Table: volume per atom and density for crystals of two elements

Below are the volume per atom and density of 13 crystals of two elements. None of these numbers comes from experiment. They were all calculated in VASP at the PBE+D3 level.

| crystal | structure | volume per atom (Å³) | density (g/cm³) |
|---|---|---|---|
| FeO | rock salt | 9.8 | 6.06 |
| HfO2 | P2_1/c | 11.5 | 10.13 |
| ScF3 | ReO3 type | 16.7 | 2.53 |
| Li2Se | antifluorite | 16.9 | 3.03 |
| TaS2 | P6_3/mmc | 19.2 | 7.06 |
| TmS | rock salt | 21.0 | 7.96 |
| BeTe | zinc blende | 22.3 | 5.09 |
| In2Au | antifluorite | 24.1 | 9.81 |
| HoSe | rock salt | 24.2 | 8.36 |
| HgS | zinc blende | 25.8 | 7.47 |
| InTe | rock salt | 30.4 | 6.62 |
| GaAs | Amm2 | 31.7 | 3.79 |
| PbTe | rock salt | 34.5 | 8.05 |

Start with the extremes. PbTe has the largest volume per atom in the table, at 34.5 Å³. FeO has the smallest, at 9.8 Å³. In this table, knowing the density of a crystal tells you little about its volume per atom. The two are not clearly linked.

Density is the mean atomic mass divided by the volume per atom. With mass in u and volume in Å³, multiply by 1.6605 to get g/cm³. Split the table in two. The 3 crystals that contain tellurium have a mean volume per atom of 29.1 Å³. The others have a mean of 20.1 Å³. Take TmS and PbTe. By density they are almost twins, at 7.96 g/cm³ and 8.05 g/cm³. By volume per atom they differ clearly, at 21.0 Å³ and 34.5 Å³.